I calculated the mean nearest-neighbour distance, minimum optical phonon frequency, Young's modulus and bulk modulus of 17 crystals that contain zirconium with PET-MAD-S 1.6, using UPET, and collected the results in the following table.

| crystal | structure | mean nearest-neighbour distance (Å) | min. optical phonon at Γ (cm⁻¹) | Young's modulus (GPa) | bulk modulus (GPa) |
|---|---|---|---|---|---|
| Zr4Ta3N7 | C2/m | 2.22 | −71.0 | 284.9 | 229.9 |
| Zr2Ta | P3m1 | 2.91 | 24.3 | 42.4 | 105.3 |
| ZrWTe4 | Pc | 2.78 | 27.2 | 57.2 | 71.6 |
| Zr2TaSi3C6 | P3m1 | 1.98 | 37.7 | 190.9 | 182.2 |
| ZrWS4 | Pc | 2.44 | 65.7 | 101.3 | 107.8 |
| NaZrAl4 | Pm | 2.82 | 69.5 | 63.3 | 67.4 |
| ZrNb4C2N3 | R-3m | 2.21 | 85.3 | 317.0 | 252.2 |
| Zr4Hf3N7 | C2/m | 2.26 | 95.1 | 329.5 | 215.1 |
| MgZr2Ti | P4/mmm | 3.05 | 98.8 | 66.9 | 67.7 |
| ZrMoCN | P-3m1 | 2.25 | 100.1 | 383.8 | 252.6 |
| MgZrInRu | P4mm | 2.82 | 104.7 | 116.8 | 82.6 |
| Zr3HfC2N2 | Cm | 2.30 | 129.9 | 386.1 | 221.8 |
| Zr2NbCN2 | Immm | 2.27 | 145.2 | 351.9 | 221.0 |
| ZrTi7S8 | P-6m2 | 2.49 | 149.4 | 193.8 | 121.1 |
| Zr3CN2 | I4/mmm | 2.30 | 151.5 | 364.1 | 212.8 |
| ZrVSi2 | P2_1/m | 2.50 | 158.9 | 244.3 | 150.5 |
| ZrTi4N5 | C2/m | 2.11 | 165.3 | 365.9 | 239.8 |

Crystals with a larger mean nearest-neighbour distance tended to have a lower bulk modulus. An exception to this was ZrMoCN: its mean nearest-neighbour distance (2.25 Å) was larger than that of Zr2TaSi3C6 (1.98 Å), but its bulk modulus (252.6 GPa) was higher than that of Zr2TaSi3C6 (182.2 GPa). Of all the crystals in the table, MgZr2Ti had the largest mean nearest-neighbour distance (3.05 Å), and Zr2TaSi3C6 had the smallest mean nearest-neighbour distance (1.98 Å).

We reported imaginary phonon frequencies as negative numbers in the table. Where one appeared, the structure was not stable in this form. It should be kept in mind that calculations of this kind cannot tell whether every one of these crystals can be made. Some have only been proposed on paper.